The values below were calculated, not measured. They cover volumes per atom for 10 crystals that contain cadmium and were obtained with r2SCAN in VASP. Mean atomic masses were taken from the formulas and were not a result of the calculations.

| crystal | structure | volume per atom (Å³) | mean atomic mass (u) |
|---|---|---|---|
| CdZnS2 | Pmmn | 18.31 | 60.48 |
| Zn2Cd2SeS3 | P3m1 | 23.24 | 66.34 |
| Cd8TeSe7 | C2/m | 23.76 | 98.73 |
| ZnCd2HgS4 | P1 | 24.00 | 77.38 |
| CdCuAgGeSe4 | I-4 | 24.70 | 84.04 |
| Cd2PbSe3 | P-3m1 | 25.05 | 111.49 |
| Cd4Te3Se | P4/mmm | 27.04 | 113.93 |
| CdSnAsP | R3m | 27.18 | 84.25 |
| Cd4Se3S | Pmm2 | 28.00 | 89.83 |
| Cd5Hg3Te8 | Pm | 35.41 | 136.54 |

The largest volume per atom was found for Cd5Hg3Te8, at 35.41 Å³. The smallest volume per atom was that of CdZnS2, at 18.31 Å³. Where the volume per atom was larger, the mean atomic mass was mostly higher too. CdCuAgGeSe4 and Cd8TeSe7 did not fit the tendency. CdCuAgGeSe4 had the larger volume per atom, 24.70 Å³ against 23.76 Å³, and still the lower mean atomic mass, 84.04 u against 98.73 u. Of the crystals listed, 3 contain zinc. Their mean volume per atom was 21.85 Å³, that of the others 27.31 Å³.